Calculated density, elastic constant C44, shear modulus and elastic constant C11 of crystals that contain antimony

The table below lists the density, elastic constant C44, shear modulus and elastic constant C11 of 8 crystals that contain antimony, calculated with LDA in CP2K. The densities obtained here are likely to be slightly too high, since LDA usually gives volumes slightly smaller than measured.

| crystal | structure | density (g/cm³) | C44 (GPa) | shear modulus (GPa) | C11 (GPa) |
|---|---|---|---|---|---|
| B3SbAs2 | I-4m2 | 5.77 | 135 | 116.67 | 297 |
| AlInSbN | R3m | 5.53 | 24 | 24.19 | 106 |
| Bi2SbSe3 | P3m1 | 7.78 | 36 | 27.07 | 95 |
| BiSb3S6 | R3m | 5.50 | 36 | 31.44 | 113 |
| Al4Bi2SbAs | P-42m | 5.38 | 40 | 31.35 | 84 |
| Ca6BiSbN2 | Fm-3m | 4.55 | 54 | 54.90 | 137 |
| ZnSnSb2 | I-42d | 5.90 | 34 | 26.91 | 75 |
| Bi3SbS6 | R3m | 6.51 | 34 | 30.32 | 110 |

As a general tendency, rather than a rule, the crystals with a higher elastic constant C11 are also those with a higher shear modulus. AlInSbN departs from this tendency: its elastic constant C11 is higher than that of Al4Bi2SbAs (106 GPa against 84 GPa), yet its shear modulus is lower (24.19 GPa against 31.35 GPa).